Calculated values of the volume per atom and density for 12 crystals of two elements are summarized below. The calculations used revPBE+D3 as implemented in GPAW 26.7.0. Unlike the other columns, the mean atomic mass is fixed by the formula and was not calculated.

| crystal | structure | volume per atom (Å³) | mean atomic mass (u) | density (g/cm³) |
|---|---|---|---|---|
| TaSe2 | P6_3/mmc | 21.94 | 112.96 | 8.6 |
| SnSe2 | CdI2 type | 26.92 | 92.22 | 5.7 |
| TaS2 | CdI2 type | 19.10 | 81.69 | 7.1 |
| TaS2 | P6_3/mmc | 19.09 | 81.69 | 7.1 |
| GaAs | wurtzite | 23.51 | 72.32 | 5.1 |
| TiSe2 | CdI2 type | 21.89 | 68.60 | 5.2 |
| SnO2 | P4_2/mnm | 12.38 | 50.24 | 6.7 |
| ZnS | wurtzite | 19.29 | 48.72 | 4.2 |
| CuO | Cccm | 11.20 | 39.77 | 5.9 |
| TiO2 | P4_2/mnm | 10.64 | 26.62 | 4.2 |
| ScF3 | ReO3 type | 16.64 | 25.49 | 2.5 |
| SiC | P6_3mc | 10.48 | 20.05 | 3.2 |

As a rule, though not without exceptions, the crystals with the higher mean atomic masses also show the higher densities. GaAs runs against this trend. Its mean atomic mass is higher than that of CuO (72.32 u against 39.77 u), yet its density is lower (5.1 g/cm³ against 5.9 g/cm³).

Density is the mean atomic mass divided by the volume per atom. Compared with CuO, GaAs has the heavier atoms but also the larger volume per atom, 23.51 Å³ against 11.20 Å³. The larger volume is what makes GaAs the less dense crystal. The density ranges from 2.5 g/cm³ for ScF3 to 8.6 g/cm³ for TaSe2.